# Computed transverse speed of sound and longitudinal speed of sound across crystals of space group C2/m

Below are the calculated transverse speed of sound and longitudinal speed of sound of 13 crystals of space group C2/m. All values were obtained with PBEsol in VASP.

| crystal | transverse speed of sound (km/s) | longitudinal speed of sound (km/s) |
|---|---|---|
| ScAl3Ga2N6 | 5.6 | 9.4 |
| Al4GeO8 | 5.0 | 8.9 |
| TaP2 | 3.7 | 6.2 |
| Y2C3N6 | 3.6 | 6.9 |
| AlInO3 | 3.5 | 6.8 |
| Sr4TiSnO8 | 3.5 | 6.3 |
| Mg3ZnSe4 | 3.0 | 5.1 |
| MgV2O6 | 2.9 | 4.9 |
| La4SeSO4 | 2.9 | 5.3 |
| Mg6Te5Se | 2.7 | 4.5 |
| La2YCu3O6 | 2.3 | 5.4 |
| Mg3BiSb | 1.9 | 3.6 |
| GeSn2Te4 | 1.5 | 2.9 |

As a rule, though with exceptions, the crystals with a higher transverse speed of sound also have a higher longitudinal speed of sound. The tendency does not hold for MgV2O6 and La2YCu3O6. The transverse speed of sound of MgV2O6 is higher, 2.9 km/s against 2.3 km/s, but its longitudinal speed of sound, 4.9 km/s, is lower than that of La2YCu3O6, 5.4 km/s.